Computed elastic constant C11 and shear modulus across crystals of three elements

The table below lists the elastic constant C11 and shear modulus of 9 crystals of three elements, calculated with PET-MAD-S 1.6 in UPET 0.3.1. The mean atomic mass is not a calculated result. It follows directly from the formula.

| crystal | structure | C11 (GPa) | mean atomic mass (u) | shear modulus (GPa) |
|---|---|---|---|---|
| ZrV3C4 | R-3m | 448 | 36.5 | 169.2 |
| LiBiF6 | R-3 | 46 | 41.2 | 21.2 |
| ScInN2 | I4_1/amd | 326 | 46.9 | 119.2 |
| Sr2NF | R-3m | 122 | 52.1 | 41.4 |
| In6PN5 | P3m1 | 180 | 65.8 | 44.1 |
| LiInSe2 | P3m1 | 60 | 69.9 | 13.3 |
| VW2N3 | R32 | 530 | 76.8 | 149.5 |
| LuPdGe | P6_3mc | 197 | 118.0 | 44.6 |
| Cs2IBr | P4/mmm | 27 | 118.2 | 8.6 |

The highest shear modulus in the table belongs to ZrV3C4 (169.2 GPa), the lowest to Cs2IBr (8.6 GPa). As a general tendency, a higher elastic constant C11 goes with a higher shear modulus in this table. Compare LiInSe2 with LiBiF6. The elastic constant C11 of LiInSe2 is higher (60 GPa against 46 GPa), yet its shear modulus (13.3 GPa) is lower than that of LiBiF6 (21.2 GPa).